**Mean nearest-neighbour distance and density of crystals of space group R3m that contain cobalt**

Calculations with PET-OMat-S in UPET supply the mean nearest-neighbour distance and density of 13 crystals of space group R3m that contain cobalt, which the following table sets side by side. Unlike the other columns, the mean atomic mass needs no calculation beyond the formula itself.

\begin{tabular}{lrrr}
\hline
crystal & mean atomic mass (u) & mean nearest-neighbour distance (Å) & density (g/cm³) \\
\hline
Co2Cu2Ag & 70.57 & 2.5484 & 9.2 \\
AlCoCu2 & 53.25 & 2.5061 & 7.2 \\
TaNbCo9W & 82.34 & 2.4914 & 11.5 \\
Ti2TaNbCo8 & 70.09 & 2.4754 & 9.4 \\
Zr2Co2SbP & 75.51 & 2.4661 & 7.3 \\
AlCo8W3 & 87.50 & 2.4563 & 12.2 \\
CoIrRu2Si8 & 56.50 & 2.3981 & 6.4 \\
CoPtRu2Si8 & 56.74 & 2.3906 & 6.3 \\
CoNiPdWSi8 & 52.71 & 2.3706 & 6.0 \\
LiFe3Co3Si3Ge & 46.20 & 2.3649 & 6.5 \\
CoNiPtSi3 & 66.16 & 2.3237 & 7.9 \\
LuMnCoO4 & 50.41 & 1.9944 & 6.8 \\
Li2Co3NiO8 & 26.95 & 1.8873 & 4.7 \\
\hline
\end{tabular}

AlCo8W3 has the highest density in the table, 12.2 g/cm³, while Li2Co3NiO8 has the lowest, 4.7 g/cm³. Where the mean atomic mass is higher, the density tends to be higher too. The trend does not hold for CoPtRu2Si8 and LuMnCoO4. The mean atomic mass of CoPtRu2Si8 (56.74 u) exceeds that of LuMnCoO4 (50.41 u), while the density of CoPtRu2Si8 (6.3 g/cm³) is lower than the 6.8 g/cm³ of LuMnCoO4. CoPtRu2Si8 has the heavier atoms, yet it is the less dense of the two. The reason is that its atoms take up more room, with a volume per atom of 14.882 Å³ against 12.370 Å³ for LuMnCoO4, and density is mean atomic mass divided by volume per atom.